Mean nearest-neighbour distance, bulk modulus and maximum zone-centre phonon frequency without LO shift for a set of crystals of three elements

For 13 crystals of three elements, the table shows the mean nearest-neighbour distance, bulk modulus and maximum zone-centre phonon frequency without LO shift. These were obtained from PBEsol calculations in GPAW 26.7.0.

```
crystal,mean nearest-neighbour distance (Å),bulk modulus (GPa),"max. phonon at Γ, no LO shift (cm⁻¹)"
Ta2NbC3 (P-3m1),2.216,337,671
Fe3GeC (Pm-3m),2.008,273,723
TaVRu2 (P4/mmm),2.603,273,252
WMoSi4 (P2),2.557,228,452
InAgO2 (R-3m),2.091,125,601
AlGaS3 (C2/m),2.289,77,479
Al8As7P (Pmm2),2.439,74,416
Al2GaAs3 (I-4m2),2.460,72,383
Ga3AlAs4 (P-43m),2.460,71,354
InAlSb2 (P3m1),2.702,49,303
Hg4Te3Se (P-4m2),2.768,44,149
CaLiGa (P-6m2),2.920,28,343
TiGe2O6 (C2),1.769,22,955
```

In most cases, a larger mean nearest-neighbour distance goes with a lower maximum zone-centre phonon frequency without LO shift. The tendency fails for CaLiGa and TaVRu2. Of the two, CaLiGa has the larger mean nearest-neighbour distance, with 2.920 Å against 2.603 Å. But the maximum zone-centre phonon frequency without LO shift of CaLiGa is higher: 343 cm⁻¹ against 252 cm⁻¹.